# Computed estimated Vickers hardness and elastic constant C44 of crystals that contain indium

Using CP2K 2026.2 at the PBE+D4 level, we obtain the estimated Vickers hardness and elastic constant C44 of 8 crystals that contain indium, listed in the table. The mean atomic mass does not come from the calculations. It follows from the formula.

| crystal | structure | estimated Vickers hardness (GPa) | mean atomic mass (u) | C44 (GPa) |
|---|---|---|---|---|
| GaInN2 | P3m1 | 10.43 | 53.14 | 58.03 |
| In3AsP2 | I-4m2 | 4.39 | 80.22 | 38.68 |
| InN | zinc blende | 7.70 | 64.41 | 78.45 |
| InP | zinc blende | 4.69 | 72.90 | 41.91 |
| In4SbAsP2 | P-4m2 | 3.79 | 89.74 | 33.63 |
| AlIn2AsP2 | P3m1 | 5.13 | 65.58 | 29.10 |
| InP | wurtzite | 4.65 | 72.90 | 25.43 |
| In3SbP2 | P3m1 | 3.68 | 88.03 | 21.32 |

The table shows a tendency for the elastic constant C44 to increase with the estimated Vickers hardness. AlIn2AsP2 departs from this tendency. Its estimated Vickers hardness is higher than that of In3AsP2 (5.13 GPa against 4.39 GPa), but its elastic constant C44 is lower (29.10 GPa against 38.68 GPa). The elastic constant C44 is highest for InN, at 78.45 GPa, and lowest for In3SbP2, at 21.32 GPa.